## Crystals of space group C222: density and volume per atom

This entry collects calculated values of the density and volume per atom for 20 crystals of space group C222. All calculations were carried out in VASP 6.6.1 at the PBE level.

```
crystal   density (g/cm³)  volume per atom (Å³)
LiF                  2.32                  9.28
ZrSi2O6              2.58                 17.42
Si2N                 3.04                 12.80
TmI4                 3.42                 65.79
HfSi2O6              3.55                 17.20
MoSi7                3.91                 15.52
ZrTi3Si8             4.28                 14.84
GaP                  4.41                 18.97
Ga2S                 4.50                 21.12
Ti3TaSi8             5.32                 14.28
Cr2MoSi6             5.44                 12.50
Ga2N                 6.08                 13.98
Zr3TiGe8             7.02                 17.80
Ti3MoGe8             7.11                 15.98
HfWSi3               7.55                 19.63
Ti3TaGe8             7.73                 16.20
TiTa3Si8             7.75                 14.57
Sn2Bi2O              7.83                 28.46
TiTa3Ge8             9.88                 16.42
Ta2H                15.37                 13.07
```

The largest volume per atom in the table belongs to TmI4 (65.79 Å³), the smallest to LiF (9.28 Å³). The volume per atom does not appear to follow the density in any systematic way for the crystals listed here. Density is obtained by dividing the mean atomic mass by the volume per atom. For masses in u and volumes in Å³, the quotient times 1.6605 yields g/cm³.